The electron affinity, minimum direct gap and ionisation energy of 15 sheets that contain selenium, calculated at the LAK level with VASP, are listed in the table. All calculations were carried out on structures previously relaxed with PBE+D3(BJ).

```
crystal                    form  electron affinity (eV)  minimum direct gap (eV)  ionisation energy (eV)
WSe2                   2 layers                   3.584                      1.8                     5.1
WMoSe4                 2 layers                   3.813                      1.5                     5.2
MoSe2              single layer                   3.740                      1.7                     5.5
GaSe                   4 layers                   3.728                      2.0                     5.5
InSe                   4 layers                   3.786                      2.0                     5.7
Bi2TeSe2   parallel, Se over Bi                   4.425                      1.4                     5.8
HfSe2                  2 layers                   4.890                      1.9                     5.8
In2SeS             single layer                   3.588                      2.3                     5.9
ZrHfSe2S2              2 layers                   5.096                      1.0                     6.1
GeSeS                  2 layers                   5.788                      1.0                     6.1
ZrSeS                  4 layers                   5.217                      1.6                     6.2
GeSn2Se6               3 layers                   5.268                      1.0                     6.2
SnSe2              single layer                   5.007                      1.7                     6.3
ZrSn3Se8           single layer                   5.620                      0.7                     6.4
SnSeS                  3 layers                   5.115                      1.4                     6.5
```

Among the crystals listed, In2SeS exhibits the largest minimum direct gap, at 2.3 eV, while ZrSn3Se8 exhibits the smallest, at 0.7 eV. A larger electron affinity is generally accompanied by a smaller minimum direct gap, although the trend is not strict. This tendency is not followed by InSe and WSe2. Although the electron affinity of InSe is larger (3.786 eV against 3.584 eV), its minimum direct gap of 2.0 eV is larger than the 1.8 eV of WSe2.